We calculated distance to the site's neighbours and maximum gap near the Fermi level for 16 point defects in crystals that contain barium. The method was PBEsol. The program was VASP. The results are listed below.

| crystal | crystal structure | defect | mean distance to neighbours (Å) | max. gap near the Fermi level (eV) |
|---|---|---|---|---|
| BaSi2 | Pnma | In-doped, cell of 24 atoms | 2.7984 | 0.335 |
| BaNaSrClO6 | F-43m | Mg-doped, cell of 40 atoms | 2.1227 | 0.401 |
| Ba2ZrSnO6 | P4/mmm | P-doped, cell of 40 atoms | 2.3812 | 0.575 |
| BaSrNiWO6 | F-43m | Rb-doped, cell of 40 atoms | 2.8276 | 0.577 |
| BaSrTi2O6 | R3m | 16.7% N | 2.0140 | 0.611 |
| Ba3SeS2 | P-6m2 | 16.7% La | 3.0081 | 1.332 |
| Ba3ZrSn2O9 | P4/mmm | Sr-doped, cell of 30 atoms | 2.9064 | 1.500 |
| BaCSNCl | P2_1/m | 12.5% As | 1.6963 | 1.599 |
| Ba2HfO4 | I4/mmm | V-doped, cell of 35 atoms | 1.9631 | 1.688 |
| Ba2TaBiO6 | R-3 | W-doped, cell of 40 atoms | 1.9722 | 1.932 |
| Ba2HfTiO6 | Fm-3m | Zr-doped, cell of 40 atoms | 2.0964 | 2.357 |
| Ba2ZrTiO6 | Fm-3m | Nb-doped, cell of 40 atoms | 1.9940 | 2.360 |
| Ba2ZnWO6 | Fm-3m | Mo-doped, cell of 40 atoms | 1.9229 | 2.573 |
| BaTa2O6 | Pbam | 4.17% Cl | 2.4983 | 2.585 |
| BaClF | P4/nmm | S-doped, cell of 24 atoms | 3.2485 | 3.840 |
| BaMoO4 | I4_1/a | 25% Sr | 2.6450 | 3.925 |

The distance to the site's neighbours ranges from 1.6963 Å for BaCSNCl with 12.5% As to 3.2485 Å for S-doped BaClF. Knowing the maximum gap near the Fermi level of a crystal here says little about its distance to the site's neighbours. The mean distance to the site's neighbours is 2.0348 Å for the 3 crystals that contain titanium. For the remaining crystals it is 2.4608 Å.